# Calculated formation energy, elastic constant C33, bulk modulus and elastic constant C11 of crystals that contain aluminium

Calculations with MACE-MPA-0 in MACE gave formation energy, elastic constant C33, bulk modulus and elastic constant C11 for 8 crystals that contain aluminium. The results are listed below.

```
crystal	formation energy (eV/atom)	C33 (GPa)	bulk modulus (GPa)	C11 (GPa)
AlGa2InSb4 (R3m)	-0.14	91.2	47.1	83.07
Al2In3P5 (R3m)	-0.36	147.3	80.1	135.77
Al5P4N (R3m)	-0.62	200.1	101.3	151.95
TiAlCu (I4mm)	-0.29	199.6	128.5	178.02
Al2Ga2PN3 (P3m1)	-0.75	276.5	134.3	222.73
NbAl5Ir2 (I4/mmm)	-0.64	230.9	151.2	269.53
HfAl2CdO6 (P-3m1)	-2.76	298.8	162.7	205.57
TiAl2Ru3 (P4/mmm)	-0.73	401.5	204.1	386.34
```

AlGa2InSb4 has the highest formation energy in the table, -0.14 eV/atom. The lowest formation energy belongs to HfAl2CdO6, with -2.76 eV/atom. Where the formation energy is higher, the elastic constant C33 is mostly lower. TiAlCu and Al2In3P5 break the trend. The formation energy is higher for TiAlCu (-0.29 eV/atom) than for Al2In3P5 (-0.36 eV/atom). The elastic constant C33 is higher for TiAlCu (199.6 GPa) than for Al2In3P5 (147.3 GPa).